For 6 crystals that contain cadmium, we calculated the band gaps with HSE06@PBE in GPAW 26.7.0, and the results are collected in the table below. The crystal structures used here had previously been relaxed with r2SCAN+rVV10. Mean atomic masses were taken from the formulas and are not results of the calculations.

```
crystal    structure  mean atomic mass (u)  band gap (eV)
CdH2O2         P-3m1                 29.28           3.30
ZnCdSn2O4       P4mm                 59.90           1.50
CdSnO2        Pmn2_1                 65.78           1.39
CdPbO2          P4mm                 87.90           1.38
CdPbSe2           Cm                119.39           0.38
CdPbTe2           Cm                143.70           1.04
```

Among the crystals listed, the largest band gap is found for CdH2O2, at 3.30 eV, while CdPbSe2 has the smallest, at 0.38 eV. There is a clear tendency for the band gap to be smaller in crystals whose mean atomic mass is higher. Exceptions do occur. CdPbTe2 has a higher mean atomic mass than CdPbSe2 (143.70 u against 119.39 u), yet its band gap is larger (1.04 eV against 0.38 eV).